Calculations with PBE, carried out in VASP, provide the densities of states near the Fermi level of the 9 crystals that contain platinum listed in the table below. Whereas the other quantities were calculated, the mean atomic mass is fixed by the chemical formula.

| crystal | mean atomic mass (u) | DOS within 0.2 eV of the Fermi level (states/eV per atom) |
|---|---|---|
| PtBi2 (P31m) | 204.35 | 0.4 |
| Pt7Sb (Fm-3m) | 185.92 | 1.1 |
| GaPt6Bi (P4/mmm) | 181.15 | 0.5 |
| AgPtSnSb (Pmn2_1) | 135.86 | 0.5 |
| AlInPt (half-Heusler) | 112.29 | 0.4 |
| PdPtSiGe (P2_1) | 100.55 | 0.3 |
| Ni3Pt (C2/c) | 92.79 | 1.6 |
| TiTaPt2Si4 (P2/m) | 91.41 | 0.4 |
| Al4CoPt (I422) | 60.32 | 0.6 |

Of the crystals in the table, Ni3Pt has the highest density of states near the Fermi level (1.6 states/eV per atom) and PdPtSiGe the lowest (0.3 states/eV per atom). There is no evident relation in this table between the mean atomic mass of a crystal and its density of states near the Fermi level. Although the mean atomic mass of Ni3Pt (92.79 u) is close to that of TiTaPt2Si4 (91.41 u), the two differ markedly in density of states near the Fermi level, with 1.6 states/eV per atom and 0.4 states/eV per atom.